Calculated density of states near the Fermi level and mean nearest-neighbour distance of films that contain platinum

The density of states near the Fermi level and mean nearest-neighbour distance reported here for 14 films that contain platinum are calculated values. They were obtained with the unnamed code, using LDA.

```
crystal,crystal structure,film,DOS within 0.2 eV of the Fermi level (states/eV per atom),mean nearest-neighbour distance (Å)
NiPtSi2(010),Pmc2_1,22.9 Å,0.367,2.2956
Co3Pd2PtSO5(100),–,"13 Å, S at the surface",0.381,1.9033
NiPtSiGe(100),P2_1,10.8 Å,0.392,2.3222
Co3Pd2PtSeO5(100),–,"13 Å, Se at the surface",0.407,1.9151
Cu4Pt(10-11),R-3m,9.0 Å,0.415,2.4442
Co3Pd2PtO6(100),C2/m,12.7 Å,0.448,1.8443
Ni4PtSi2Ge(100),–,"9 Å, Pt at the surface",0.479,2.2837
PdPtSi2(010),Pmc2_1,5.9 Å,0.521,2.3485
Pt2SiGe(010),Pmc2_1,6.0 Å,0.523,2.3505
Ag2Pt(001),–,"12 Å, Pt at the surface",0.656,2.7879
Cu3Pt(100),P2/m,4.2 Å,0.708,2.4280
FeCo2Pt(010),C2/m,3.9 Å,1.283,2.3506
CoPt(11-20),R-3m,8.0 Å,1.315,2.4791
Co2Pt3Ir(11-20),–,"8 Å, Ir at the surface",1.460,2.5296
```

Where the density of states near the Fermi level is higher, the mean nearest-neighbour distance is mostly larger too. An exception to this trend is Co3Pd2PtO6(100): its density of states near the Fermi level is higher than that of NiPtSi2(010) (0.448 states/eV per atom vs 0.367 states/eV per atom), yet its mean nearest-neighbour distance is smaller (1.8443 Å vs 2.2956 Å). PdPtSi2(010) and Cu4Pt(10-11) constitute a further exception. The density of states near the Fermi level of PdPtSi2(010) (0.521 states/eV per atom) is higher than that of Cu4Pt(10-11) (0.415 states/eV per atom), but its mean nearest-neighbour distance (2.3485 Å) is smaller than that of Cu4Pt(10-11) (2.4442 Å). Of the crystals listed, Ag2Pt(001) has the largest mean nearest-neighbour distance (2.7879 Å) and Co3Pd2PtO6(100) the smallest mean nearest-neighbour distance (1.8443 Å).